The band gaps of crystals of space group P4mm

Here are the band gaps I calculated for 7 crystals of space group P4mm, using PBEsol as implemented in FLEUR MaX-R8.1. The mean atomic mass in the table is not a result of the calculations but follows directly from the formula.

```
crystal   mean atomic mass (u)  band gap (eV)
CaSnO2                   47.70           1.48
NbAlCoIr                 92.76           0.00
SrSnO2                   59.58           1.19
HfSnO3                   69.04           1.32
BaSnO2                   72.01           0.94
TaAlCoRu                 91.98           0.00
MnNi3Pt4                126.42           0.00
```

Take CaSnO2 1.48 eV, SrSnO2 1.19 eV, BaSnO2 0.94 eV, where one element moves down its group and the rest stay the same. The band gap goes down at every step. The band gap and the mean atomic mass broadly run against each other here, so that a larger band gap usually comes with a lower mean atomic mass.

An example that does not follow the pattern is HfSnO3, whose band gap of 1.32 eV exceeds the 1.19 eV of SrSnO2, while the mean atomic mass of HfSnO3 (69.04 u) is higher than that of SrSnO2 (59.58 u). Among the crystals that contain oxygen, of which there are 4, the mean band gap comes to 1.23 eV. The other crystals have a mean of 0.00 eV.